Here are 7 crystals of space group C2/m that contain sulfur. For each I give the band gap, shear modulus and effective hole mass as I calculated them at the rVV10 level with the unnamed code.

| crystal | band gap (eV) | shear modulus (GPa) | hole mass (mₑ) |
|---|---|---|---|
| InSbS | 0.54 | 9.82 | 0.4 |
| SbAsS3 | 0.62 | 10.35 | 1.2 |
| PdSiS3 | 1.04 | 12.40 | 1.3 |
| Ga2Se2S3 | 0.92 | 14.36 | 0.3 |
| Ga2SeS4 | 1.18 | 14.41 | 0.7 |
| Ga2S5 | 1.23 | 14.65 | 1.0 |
| Pt2Sn3S10 | 0.98 | 21.76 | 0.7 |

The shear modulus ranges from 9.82 GPa for InSbS up to 21.76 GPa for Pt2Sn3S10. There is a loose tendency for crystals with a higher shear modulus to have a larger band gap too. One case that goes against this is Pt2Sn3S10 and Ga2SeS4: Pt2Sn3S10 has the higher shear modulus of the two (21.76 GPa against 14.41 GPa), yet its band gap of 0.98 eV is smaller than the 1.18 eV of Ga2SeS4.